## Band gap and effective electron mass of crystals that contain strontium

The table below lists the band gap and effective electron mass of 7 crystals that contain strontium, as calculated with revPBE in FLEUR. The calculations use structures that had previously been relaxed with PBEsol. Unlike the other columns, the mean atomic mass is not calculated but taken from the formula.

```
crystal             band gap (eV)  electron mass (mₑ)  mean atomic mass (u)
BaSrHfTiO6 (F-43m)          2.582                0.65                  54.7
SrTi2PbO6 (Fm-3m)           2.007                0.62                  48.7
BaSrHf2O6 (Fm-3m)           3.823                0.47                  67.8
SrSe (rock salt)            2.239                0.38                  83.3
Sr2ZnTeO6 (Fm-3m)           1.547                0.25                  46.4
BaSrZnTeO6 (F-43m)          1.267                0.23                  51.4
SrCdAsI (Pmm2)              1.010                0.22                 100.5
```

On the whole, the crystals with the larger band gap are also those with the larger effective electron mass. An exception is BaSrHf2O6. Its band gap of 3.823 eV exceeds the 2.582 eV of BaSrHfTiO6, but its effective electron mass, 0.47 mₑ, is smaller than that of BaSrHfTiO6, 0.65 mₑ.

With revPBE, calculated band gaps usually come out smaller than the measured values.